I have now computed work function and density of states near the Fermi level for 7 films that contain ruthenium with optB88-vdW, running CP2K, and the results are collected in the following table. I did not relax the structures in this step. They come from an earlier relaxation with r2SCAN.

| crystal | crystal structure | film | work function (eV) | DOS within 0.2 eV of the Fermi level (states/eV per atom) |
|---|---|---|---|---|
| IrRu(10-10) | P-3m1 | 7.0 Å | 5.493 | 1.2 |
| Pt3Ru2(10-11) | R-3m | 9.4 Å | 5.348 | 1.3 |
| RhRu2(001) | C2/m | 18.4 Å | 5.296 | 1.1 |
| NbAlRu2(110) | Heusler | 6.5 Å | 4.855 | 0.8 |
| TiRu2Si(110) | Heusler | 10.5 Å | 4.599 | 0.4 |
| RuMo(11-20) | WC type | 5.5 Å | 4.432 | 1.1 |
| Sc3AuRu2(101) | P4/mmm | 12.3 Å | 3.680 | 0.5 |

IrRu(10-10) comes out with the largest work function in the table, 5.493 eV, while the smallest work function, 3.680 eV, belongs to Sc3AuRu2(101). Broadly, a crystal with a larger work function also has a higher density of states near the Fermi level in these results. I note an exception in NbAlRu2(110) compared with RuMo(11-20): its work function is larger (4.855 eV versus 4.432 eV), while its density of states near the Fermi level is lower (0.8 states/eV per atom versus 1.1 states/eV per atom).